**Calculated band gaps for crystals of space group R3c that contain oxygen**

Using VASP 6.6.1 with SCAN, we calculated the band gaps of 6 crystals of space group R3c that contain oxygen. The table summarises these values. All structures had first been relaxed with PBE, and the calculations were then done on those structures. The mean atomic mass follows from the formula and does not depend on the calculations.

```
crystal  mean atomic mass (u)  band gap (eV)
MgSiO3                     20            5.8
LiNbO3                     30            3.9
MgTiO3                     24            3.8
TiMnO3                     30            1.5
TiRuO3                     39            0.6
RuBiO3                     72            0.0
```

There is a general tendency for the band gap to be smaller in crystals whose mean atomic mass is higher. Compare LiNbO3 with MgTiO3. Although the mean atomic mass of LiNbO3 (30 u) is higher than that of MgTiO3 (24 u), the band gap of LiNbO3 (3.9 eV) is larger than that of MgTiO3 (3.8 eV). Among these crystals, MgSiO3 has the largest band gap, at 5.8 eV, and RuBiO3 the smallest band gap, at 0.0 eV.